This entry records the distance to the site's neighbours and change in volume per atom of 17 point defects in crystals that contain oxygen. The values came from PBEsol calculations run in VASP 6.6.1.

```
crystal    crystal structure                      defect  mean distance to neighbours (Å)  change in volume (%)
Sr2NiWO6                I4/m  Cl-doped, cell of 30 atoms                             2.36                   4.7
TiO2                I4_1/amd                      25% Sb                             2.03                   6.5
CaMg4O5                 R-3m                       20% P                             2.57                  14.8
RuO2                P4_2/mnm   F-doped, cell of 24 atoms                             2.08                   1.0
ZrTi3O8                 Cmmm  Bi-doped, cell of 24 atoms                             2.19                   5.4
Ni2SiO4               spinel   B-doped, cell of 28 atoms                             1.53                  -3.5
LiPb2BiO6                 R3  Zr-doped, cell of 30 atoms                             2.11                  -1.2
Ba3Zr2O7              I4/mmm                    14.3% As                             2.82                  13.7
ZnCdO2                  P3m1   S-doped, cell of 36 atoms                             2.36                   2.6
WMoO6                   P4mm                     16.7% N                             1.80                   1.4
SiO2                  P3_221                     11.1% B                             1.47                  -3.7
Mg2ZnCdO4                 Pm                      25% Bi                             2.26                   8.6
Li2Si2O5                Ccc2                      25% Cd                             2.43                   5.9
LiTiO2                  R-3m  Al-doped, cell of 28 atoms                             1.93                  -1.4
MgZnO2                 P-6m2  Ga-doped, cell of 32 atoms                             1.99                   1.2
BaSrTi2O6               I4mm   V-doped, cell of 30 atoms                             1.93                  -1.4
WO3                ReO3 type                      25% Ta                             1.96                   2.3
```

At the top of the range for change in volume per atom stood CaMg4O5 with 20% P with 14.8 %, and at the bottom stood SiO2 with 11.1% B with -3.7 %. Crystals with a larger distance to the site's neighbours mostly had a larger change in volume per atom as well. Against this tendency, the change in volume per atom of Zr-doped LiPb2BiO6 (-1.2 %) was smaller than that of WO3 with 25% Ta (2.3 %), even though Zr-doped LiPb2BiO6 had the larger distance to the site's neighbours (2.11 Å against 1.96 Å). Another exception was found for S-doped ZnCdO2 and TiO2 with 25% Sb. S-doped ZnCdO2 showed a larger distance to the site's neighbours than TiO2 with 25% Sb, 2.36 Å against 2.03 Å, while its change in volume per atom was smaller, 2.6 % against 6.5 %. Averaged over the 3 crystals that contain magnesium, the change in volume per atom was 8.2 %, against 2.3 % for the rest.